### Results for crystals that contain bromine: volumes per atom

For 12 crystals that contain bromine, the volumes per atom were computed with UPET using PET-OMat-S+D3(BJ). The values are collected in the table below. The column for mean atomic mass stands apart from the others, being derived from the formula rather than calculated.

```
crystal	mean atomic mass (u)	volume per atom (Å³)
H2C9S2Br2N2 (P-1)	21	14.184
Ti4BrN4Cl3 (Fmm2)	36	16.882
BeBrCl (Pban)	41	24.431
Rb2IBrO6 (R3m)	47	18.599
Zn2PBr (R3m)	60	23.323
ZrCdBr2O2 (P4mm)	66	18.762
Rb2ScAgBr6 (P4/mmm)	80	32.539
InAgBr4 (P2_1/c)	90	28.787
Cs2ZnPbBr6 (I4/m)	102	34.797
In2IBr (C2/m)	109	33.695
SrPbAsBr (Pmm2)	112	42.459
CsHgBr3 (P6_3mc)	115	35.489
```

Broadly speaking, volume per atom and mean atomic mass move together: the crystals whose volume per atom is larger mostly show a higher mean atomic mass. The tendency is not without exceptions. Thus BeBrCl has a larger volume per atom than ZrCdBr2O2 (24.431 Å³ against 18.762 Å³), yet its mean atomic mass is lower: 41 u compared with 66 u. Of the crystals listed, SrPbAsBr has the largest volume per atom, at 42.459 Å³, and H2C9S2Br2N2 the smallest, at 14.184 Å³.